## Ionisation energy, band gap and electron affinity of sheets that contain sulfur

The table lists ionisation energy, band gap and electron affinity for 13 sheets that contain sulfur, calculated with MS2 in GPAW 26.7.0. Before these calculations, each structure was relaxed with PBE.

```
crystal    ionisation energy (eV)  band gap (eV)  electron affinity (eV)
Ge4Se3S                       4.7           1.32                    3.38
HfS2                          6.7           1.56                    5.13
WMoS4                         6.0           1.72                    4.28
VReS4                         5.8           1.16                    4.61
Hf3TeS5                       6.1           1.11                    4.99
Ge4SeS3                       5.0           1.64                    3.33
GeSnSe2S2                     6.1           0.52                    5.59
HfSnS4                        6.9           0.71                    6.22
Ge2SeS                        4.8           1.45                    3.35
WMoSe2S2                      5.6           1.58                    4.05
SiGeSe2S2                     6.2           0.35                    5.82
GeBiSbS4                      6.0           1.12                    4.88
GeS                           5.2           1.88                    3.30
```

The ionisation energy ranges from 4.7 eV for Ge4Se3S to 6.9 eV for HfSnS4. Electron affinity and ionisation energy tend to rise together. Ge4Se3S is an exception: its electron affinity is larger than that of GeS (3.38 eV against 3.30 eV), yet its ionisation energy is lower (4.7 eV against 5.2 eV).